Values of density and minimum direct gap calculated for crystals that contain nitrogen

The density and minimum direct gap reported here for 13 crystals that contain nitrogen are calculated values. They were obtained with SIESTA 5.4.2, using PBEsol.

| crystal | structure | density (g/cm³) | minimum direct gap (eV) |
|---|---|---|---|
| GaInN2 | Pmn2_1 | 6.54 | 0.418 |
| ZnGeN2 | Pna2_1 | 6.03 | 1.906 |
| AlIn2N3 | P6_3mc | 5.89 | 0.476 |
| YSc2InN4 | P2/m | 5.85 | 0.682 |
| Ga4CN2O | I-42m | 5.83 | 1.651 |
| YSc2InN4 | P4/mmm | 5.80 | 0.189 |
| GaN | P4_2/mnm | 5.77 | 1.887 |
| TiCdN2 | I-42d | 5.68 | 2.578 |
| YGa3N4 | P-43m | 5.63 | 1.881 |
| Sc2AlIn3N6 | P1 | 5.29 | 1.796 |
| Si3Ge2SnN8 | Pm | 4.55 | 2.688 |
| ScAlN2 | R-3m | 4.23 | 2.528 |
| MgTiN2 | I-42d | 3.31 | 2.707 |

In general, a higher density is accompanied by a smaller minimum direct gap. Counter to this tendency, the minimum direct gap of ZnGeN2 (1.906 eV) is larger than that of YSc2InN4 (P4/mmm) (0.189 eV), even though the density of ZnGeN2 is higher (6.03 g/cm³ vs 5.80 g/cm³). The mean density amounts to 5.94 g/cm³ for the 4 crystals that contain gallium and to 5.18 g/cm³ for all other crystals in the table.